The table below lists the gap between filled and empty levels and outward shift of the neighbours of 12 sulfur vacancies, as calculated with PBE in VASP.

| crystal | crystal structure | defect | gap between filled and empty levels (eV) | mean outward shift of neighbours (Å) |
|---|---|---|---|---|
| MgHgS2 | R3m | S vacancy (next to 3 Hg and 1 Mg), cell of 27 atoms | 1.34 | −0.3 |
| Cd3SeS2 | P3m1 | S vacancy (site 4 of 4), cell of 35 atoms | 0.90 | −0.1 |
| In5CuSe4S4 | Cmm2 | S vacancy (next to 1 Cu and 2 In), cell of 27 atoms | 0.00 | 0.0 |
| Zn2CdS3 | P3m1 | S vacancy (next to 3 Cd and 1 Zn), cell of 23 atoms | 1.56 | −0.2 |
| Zr2HfGeS8 | P-42m | S vacancy (4-fold site), cell of 23 atoms | 0.88 | −0.5 |
| Sn4Te2SeS | P2/m | S vacancy, −1.5% biaxial strain in the (001) plane, cell of 31 atoms | 0.00 | −0.1 |
| ZnS | zinc blende | S vacancy, cell of 31 atoms | 2.22 | −0.2 |
| ZnCd3SeS3 | P3m1 | S vacancy (site 3 of 3), cell of 31 atoms | 1.15 | −0.2 |
| KInP2S7 | C2 | S vacancy (site 4 of 4), cell of 32 atoms | 2.03 | −0.3 |
| Bi2Sb2Te2SeS3 | – | S vacancy (site 1 of 3), sheet, cell of 19 atoms | 0.51 | −0.1 |
| NiS | P4_2/mmc | S vacancy, cell of 31 atoms | 0.00 | 0.0 |
| Pb2SeS | R-3m | S vacancy, cell of 27 atoms | 0.41 | 0.0 |

A larger outward shift of the neighbours tends to go with a smaller gap between filled and empty levels in this table. An exception is found in the S vacancy in Zn2CdS3 and the S vacancy in Zr2HfGeS8: the S vacancy in Zn2CdS3 has the larger outward shift of the neighbours of the two (−0.2 Å against −0.5 Å), yet its gap between filled and empty levels is larger than that of the S vacancy in Zr2HfGeS8 (1.56 eV against 0.88 eV). Similarly, the tendency is not reproduced in the comparison of the S vacancy in ZnS with the S vacancy in MgHgS2. Of the two, the S vacancy in ZnS has the larger outward shift of the neighbours (−0.2 Å, compared with −0.3 Å for the S vacancy in MgHgS2), while its gap between filled and empty levels (2.22 eV) is larger than that of the S vacancy in MgHgS2 (1.34 eV). The 3 crystals that contain zinc have a mean gap between filled and empty levels of 1.64 eV, the others one of 0.67 eV.